This table collects the calculated electron–phonon coupling constant, Drude plasma energy, electron mean free path at 300 K and lattice parameter a of 6 crystals of space group Pmmm that contain aluminium. The unnamed code serves for all calculations, which use PBEsol.

| crystal | electron–phonon coupling λ | Drude plasma energy (eV) | electron mean free path at 300 K (nm) | a (Å) |
|---|---|---|---|---|
| AlCu3 | 0.23 | 8.5 | 20.00 | 2.709 |
| TiAl3 | 0.29 | 4.1 | 7.53 | 2.967 |
| Al5Cu | 0.45 | 9.8 | 14.69 | 2.775 |
| TiTaAl2 | 0.46 | 5.1 | 6.36 | 2.813 |
| Al3Ag | 0.46 | 9.4 | 13.42 | 2.812 |
| Al5Ag | 0.47 | 9.4 | 13.82 | 2.835 |

A longer electron mean free path at 300 K mostly goes with a smaller lattice parameter a in this set. TiAl3 and TiTaAl2 illustrate a departure: the electron mean free path at 300 K is 7.53 nm for TiAl3 and 6.36 nm for TiTaAl2, but the lattice parameter a of TiAl3 (2.967 Å) is larger than that of TiTaAl2 (2.813 Å). The lattice parameter a ranges from 2.709 Å for AlCu3 to 2.967 Å for TiAl3.